### Computed band gap and effective electron mass for crystals of space group I-4

The table lists band gap and effective electron mass for 18 crystals of space group I-4. All values were calculated with PBEsol in GPAW 26.7.0.

| crystal | band gap (eV) | electron mass (mₑ) |
|---|---|---|
| LiIn2AuSe4 | 0.307 | 0.052 |
| Ga2AgAuS4 | 0.311 | 0.069 |
| Ag2HgGeS4 | 0.335 | 0.058 |
| AlInCu2Te4 | 0.558 | 0.064 |
| GaAg2BSe4 | 0.786 | 0.093 |
| Mg2SiPbP4 | 0.888 | 0.343 |
| AlInHgTe4 | 0.986 | 0.098 |
| AlGaHgSe4 | 1.352 | 0.138 |
| InAsS4 | 1.624 | 0.760 |
| ZnHgSiS4 | 1.638 | 0.239 |
| ZrSi4C5 | 1.759 | 0.952 |
| Be4HgTe5 | 1.806 | 0.436 |
| AgMo2BiO8 | 2.013 | 1.581 |
| SiGeS4 | 2.259 | 0.792 |
| Zn4SiGeO8 | 2.303 | 0.288 |
| BaSrHfTiO6 | 2.541 | 0.672 |
| Li2AlInS4 | 2.873 | 0.355 |
| ZnCdC4S4N4 | 3.528 | 2.531 |

At 3.528 eV, the band gap of ZnCdC4S4N4 is the largest here. The band gap of LiIn2AuSe4, 0.307 eV, is the smallest. The band gap and the effective electron mass tend to go together. A larger band gap usually comes with a larger effective electron mass. This does not hold for Zn4SiGeO8 and InAsS4. Zn4SiGeO8 has the larger band gap of the two, 2.303 eV against 1.624 eV. Its effective electron mass of 0.288 mₑ is smaller than the 0.760 mₑ of InAsS4. Li2AlInS4 and ZrSi4C5 likewise do not follow the tendency. With 2.873 eV, the band gap of Li2AlInS4 is larger than the 1.759 eV of ZrSi4C5. Its effective electron mass of 0.355 mₑ is nonetheless smaller than 0.952 mₑ.